**Calculated change in volume per atom and distance to the site's neighbours for point defects in crystals that contain gallium**

Here are 16 point defects in crystals that contain gallium with their change in volume per atom and distance to the site's neighbours. Every value comes from an r2SCAN calculation in the unnamed code.

| crystal | crystal structure | defect | change in volume (%) | mean distance to neighbours (Å) |
|---|---|---|---|---|
| BaGa6Ir | P4/mmm | La-doped, cell of 32 atoms | -1.6 | 3.4099 |
| Sc4GaPt3 | R-3m | Si-doped, cell of 32 atoms | -0.3 | 3.0261 |
| GaAs | wurtzite | Te-doped, cell of 36 atoms | 2.8 | 2.8052 |
| GaInS3 | R3c | Pb-doped, cell of 40 atoms | 3.7 | 2.7746 |
| Ga2SbAs | P-4m2 | In-doped, cell of 32 atoms | 1.4 | 2.7012 |
| GaSb | zinc blende | Sn-doped, cell of 32 atoms | -0.1 | 2.6136 |
| GaInBiAs | R3m | Zn-doped, cell of 28 atoms | -1.9 | 2.5672 |
| Ga2PN | P3m1 | Te-doped, cell of 36 atoms | 3.1 | 2.5431 |
| GaBi | zinc blende | S-doped, cell of 32 atoms | -1.5 | 2.5398 |
| Al7GaP8 | Pm | S-doped, cell of 32 atoms | 0.1 | 2.4315 |
| Ta2GaC | P6_3/mmc | Si-doped, cell of 32 atoms | 3.1 | 2.3457 |
| Al4Ga2As3P3 | P3m1 | Si-doped, cell of 48 atoms | -0.2 | 2.3407 |
| GaN | zinc blende | Te-doped, cell of 32 atoms | 3.9 | 2.2484 |
| Al2Ga2GeO8 | C2/m | F-doped, cell of 26 atoms | 2.7 | 2.1313 |
| GaCuSiO4 | Cc | Mn-doped, cell of 42 atoms | 1.1 | 2.0413 |
| AlGa4P5 | Imm2 | 10% C | -4.7 | 2.0197 |

- Looking at change in volume per atom, the range runs from -4.7 % for AlGa4P5 with 10% C up to 3.9 % for Te-doped GaN.
- Knowing the distance to the site's neighbours here tells you little about the change in volume per atom.
- Zn-doped GaInBiAs and Te-doped Ga2PN match in distance to the site's neighbours, 2.5672 Å to 2.5431 Å, yet differ clearly in change in volume per atom, -1.9 % to 3.1 %.